Mean nearest-neighbour distance and surface energy of films with (11-20) faces

Each of the 9 films with (11-20) faces in the table was calculated with SevenNet-0+D3(BJ) using SevenNet, and the columns give their mean nearest-neighbour distance and surface energy.

```json
[
  {"crystal": "ZnCdTeSe(11-20)", "crystal structure": "R3m", "film": "4.4 Å", "mean nearest-neighbour distance (Å)": 2.5047, "surface energy (J/m²)": 0.36},
  {"crystal": "AlGa4As5(11-20)", "crystal structure": "R3m", "film": "6.0 Å", "mean nearest-neighbour distance (Å)": 2.4281, "surface energy (J/m²)": 0.81},
  {"crystal": "Al5As2P3(11-20)", "crystal structure": "R3m", "film": "4.0 Å", "mean nearest-neighbour distance (Å)": 2.3446, "surface energy (J/m²)": 0.82},
  {"crystal": "Ga5As3P2(11-20)", "crystal structure": "R3m", "film": "5.9 Å", "mean nearest-neighbour distance (Å)": 2.3807, "surface energy (J/m²)": 0.87},
  {"crystal": "AlInCdO4(11-20)", "crystal structure": "R3m", "film": "8.4 Å", "mean nearest-neighbour distance (Å)": 1.9801, "surface energy (J/m²)": 1.00},
  {"crystal": "ScCuS2(11-20)", "crystal structure": "P3m1", "film": "9.4 Å", "mean nearest-neighbour distance (Å)": 2.2989, "surface energy (J/m²)": 1.03},
  {"crystal": "LiBiO3(11-20)", "crystal structure": "R-3c", "film": "10.9 Å", "mean nearest-neighbour distance (Å)": 1.9591, "surface energy (J/m²)": 1.22},
  {"crystal": "LiTaO3(11-20)", "crystal structure": "R3c", "film": "7.7 Å", "mean nearest-neighbour distance (Å)": 1.9072, "surface energy (J/m²)": 1.56},
  {"crystal": "SiC(11-20)", "crystal structure": "R3m", "film": "4.6 Å", "mean nearest-neighbour distance (Å)": 1.7011, "surface energy (J/m²)": 2.31}
]
```

- The mean nearest-neighbour distance ranges from 1.7011 Å for SiC(11-20) to 2.5047 Å for ZnCdTeSe(11-20).
- Crystals with a larger mean nearest-neighbour distance tend to have a lower surface energy, although the trend is not without exceptions.
- Ga5As3P2(11-20) and Al5As2P3(11-20) show that the rule can fail. The mean nearest-neighbour distance is larger for Ga5As3P2(11-20) (2.3807 Å) than for Al5As2P3(11-20) (2.3446 Å), whereas the surface energy is higher for Ga5As3P2(11-20) (0.87 J/m²) than for Al5As2P3(11-20) (0.82 J/m²).